Density of states near the Fermi level and maximum atomic spin moment of point defects in crystals that contain oxygen

The density of states near the Fermi level and maximum atomic spin moment shown below were not measured but calculated, with PBE in SIESTA, for 9 point defects in crystals that contain oxygen. For these calculations we started from crystal structures that had been relaxed with PBEsol.

| crystal | crystal structure | defect | DOS within 0.4 eV of the Fermi level (states/eV per atom) | max. spin moment of an atom (μB) |
|---|---|---|---|---|
| BeCu3O4 | P3m1 | 6.25% N | 0.82 | 0.0 |
| VO2 | P4_2/mnm | Ru-doped, cell of 24 atoms | 0.48 | 0.9 |
| BaRuO3 | cubic perovskite | Pb-doped, cell of 35 atoms | 0.64 | 1.0 |
| Al2NiO4 | spinel | Cu-doped, cell of 28 atoms | 0.42 | 1.7 |
| VBO3 | R-3c | Ti-doped, cell of 40 atoms | 0.41 | 2.0 |
| Cr3WO8 | Cmmm | Li interstitial, cell of 25 atoms | 0.27 | 2.5 |
| LaFeO3 | R-3c | 25% Cd | 0.45 | 2.9 |
| VCr2O4 | spinel | O vacancy, cell of 27 atoms | 0.48 | 3.1 |
| LiMg6MnO8 | P4/mmm | Cl-doped, cell of 32 atoms | 0.07 | 4.0 |

Reading down the column, we find that the maximum atomic spin moment is largest for Cl-doped LiMg6MnO8, at 4.0 μB, and smallest for BeCu3O4 with 6.25% N, at 0.0 μB. In most cases, the crystal with the larger maximum atomic spin moment of a pair is also the one whose density of states near the Fermi level is lower, so one property tends to fall as the other rises. The comparison of the O vacancy in VCr2O4 with Ti-doped VBO3 goes against the trend. Although the O vacancy in VCr2O4 has the larger maximum atomic spin moment of the two, 3.1 μB rather than 2.0 μB, its density of states near the Fermi level is higher: 0.48 states/eV per atom against 0.41 states/eV per atom.